**Ionisation energy, band gap and electron affinity of films that contain oxygen from calculation**

Calculated ionisation energy, band gap and electron affinity of 7 films that contain oxygen are collected in the table. All values were obtained with PBE+D3 in SIESTA 5.4.2.

```
crystal       crystal structure   film  ionisation energy (eV)  band gap (eV)  electron affinity (eV)
In2O3(0001)                R-3c  7.3 Å                    6.89            1.6                   5.291
GeO2(0001)               P3_221  9.5 Å                    8.09            3.1                   4.980
ZnSnO3(0001)                R-3  9.5 Å                    6.88            1.9                   4.975
SiO2(0001)               P3_121  5.4 Å                    8.33            3.4                   4.891
CdO(110)            zinc blende  5.4 Å                    5.49            0.9                   4.580
La2O3(0001)               P-3m1  6.2 Å                    5.58            4.1                   1.510
MgO(001)              rock salt  4.2 Å                    5.14            3.7                   1.479
```

A higher ionisation energy is, in most cases, accompanied by a larger electron affinity. The trend does not hold for SiO2(0001) and In2O3(0001). Although the ionisation energy of SiO2(0001) is higher (8.33 eV compared with 6.89 eV), its electron affinity is smaller, at 4.891 eV against 5.291 eV.